## Crystals of space group P4/mmm: volume per atom and formation energy

The table lists volume per atom and formation energy for 10 crystals of space group P4/mmm. All values were calculated with MACE-MPA-0 in MACE 0.3.16.

\begin{tabular}{lrr}
\hline
crystal & volume per atom (Å³) & formation energy (eV/atom) \\
\hline
Rb2TaNbO6 & 13.7 & -2.607 \\
KLaRu2O6 & 12.8 & -1.842 \\
Pb2TeSe & 33.0 & -0.468 \\
ZrNbRu2 & 16.9 & -0.398 \\
Hf2ZnSi & 17.6 & -0.335 \\
Fe2Si5 & 13.3 & -0.256 \\
Mg4PbAs2P2 & 24.5 & -0.234 \\
Mn6GaAuC2 & 12.0 & -0.121 \\
Fe2CoNi & 11.5 & -0.002 \\
HfTi3 & 18.6 & 0.078 \\
\hline
\end{tabular}

For formation energy, HfTi3 leads with 0.078 eV/atom. Rb2TaNbO6 comes last with −2.607 eV/atom. In this set, the formation energy does not follow the volume per atom in any clear way.